Here we look at 18 point defects in crystals that contain nitrogen. Their maximum gap near the Fermi level and defect formation energy were calculated with PBEsol, using Quantum ESPRESSO, and are given in the table.

| crystal | crystal structure | defect | max. gap near the Fermi level (eV) | defect formation energy (eV) |
|---|---|---|---|---|
| Sc3In2N5 | R-3m | Sc-on-In antisite, cell of 30 atoms | 1.102 | -4.414 |
| ScAlIn2N4 | C2/m | Al-on-In antisite, cell of 32 atoms | 1.601 | -2.449 |
| Al2Ga5InN8 | I-4m2 | Al-on-Ga antisite (site 1 of 2), cell of 32 atoms | 1.827 | -1.728 |
| Ga2InN3 | P3m1 | Ga-on-In antisite (site 1 of 2), cell of 36 atoms | 0.603 | -1.506 |
| AlGaIn2N4 | P3m1 | Ga-on-In antisite (site 2 of 2), cell of 32 atoms | 0.662 | -1.276 |
| Sc5AlInN7 | Cm | O interstitial, cell of 29 atoms | 0.916 | -0.005 |
| ScGaIn2N4 | P3m1 | In-on-Ga antisite, cell of 32 atoms | 0.646 | 0.635 |
| YSc2Al3N6 | C2/m | Y-on-Sc antisite, cell of 36 atoms | 0.902 | 1.156 |
| MgGeN2 | P3m1 | N vacancy (next to 1 Ge), cell of 35 atoms | 0.771 | 1.624 |
| InAlN2 | P3m1 | N vacancy (next to 1 Al and 3 In), cell of 35 atoms | 1.851 | 1.956 |
| ScInN2 | Pmm2 | N vacancy (site 2 of 6), cell of 23 atoms | 0.878 | 3.014 |
| Ga5InN6 | R3 | N vacancy (site 3 of 4), cell of 23 atoms | 1.784 | 3.022 |
| Ge3N4 | P31c | Cu interstitial, cell of 29 atoms | 1.244 | 3.125 |
| Y4AlInN6 | P3m1 | In-on-Y antisite (site 4 of 4), cell of 36 atoms | 1.060 | 3.897 |
| Sc3InN4 | R-3m | N vacancy (next to 6 Sc), cell of 31 atoms | 0.304 | 3.940 |
| YSc2InN4 | I-4m2 | In vacancy, cell of 31 atoms | 0.620 | 4.526 |
| ScAlN2 | P4/mmm | Sc vacancy, cell of 31 atoms | 1.417 | 9.279 |
| Sc4InN5 | I4/m | Sc vacancy, cell of 29 atoms | 1.271 | 9.447 |

The maximum gap near the Fermi level ranges from 0.304 eV for the N vacancy in Sc3InN4 up to 1.851 eV for the N vacancy in InAlN2. The defect formation energy and the maximum gap near the Fermi level do not seem to be connected in any clear way here.